**Calculated distance to the site's neighbours and change in volume per atom of point defects in crystals that contain hafnium**

The following table summarises the distance to the site's neighbours and change in volume per atom of 9 point defects in crystals that contain hafnium, each calculated with PBE+D3(BJ) as implemented in GPAW 26.7.0.

```
crystal     crystal structure                                           defect  mean distance to neighbours (Å)  change in volume (%)
ZrHfTe2Se2               P3m1                       La-doped, cell of 24 atoms                            2.993                   3.6
HfSnSe2S2                P3m1                       Bi-doped, cell of 24 atoms                            2.763                   1.7
ZrHfSe3S                 P3m1                       Bi-doped, cell of 24 atoms                            3.029                   0.7
Hf4Te5Se3                P3m1                        I-doped, cell of 36 atoms                            2.969                   0.5
ZrHfSeS3                 P3m1                       Cl-doped, cell of 24 atoms                            2.658                  -0.2
HfSe2               CdI2 type  5.56% P, −1% biaxial strain in the (0001) plane                            2.528                  -0.3
ZrHfSe4                 P-3m1                       Cl-doped, cell of 36 atoms                            2.695                  -0.6
ZrHf3Se8                 P2/m                        V-doped, cell of 24 atoms                            2.562                  -3.1
HfSnSe4                 P-3m1                        V-doped, cell of 24 atoms                            2.536                  -3.1
```

- In most cases, a larger change in volume per atom goes together with a larger distance to the site's neighbours.
- HfSe2 with 5.56% P is an exception to this trend: its change in volume per atom is larger than that of V-doped ZrHf3Se8 (-0.3 % against -3.1 %), yet its distance to the site's neighbours is smaller (2.528 Å against 2.562 Å).
- Among the crystals in the table, Bi-doped ZrHfSe3S has the largest distance to the site's neighbours (3.029 Å) and HfSe2 with 5.56% P has the smallest distance to the site's neighbours (2.528 Å).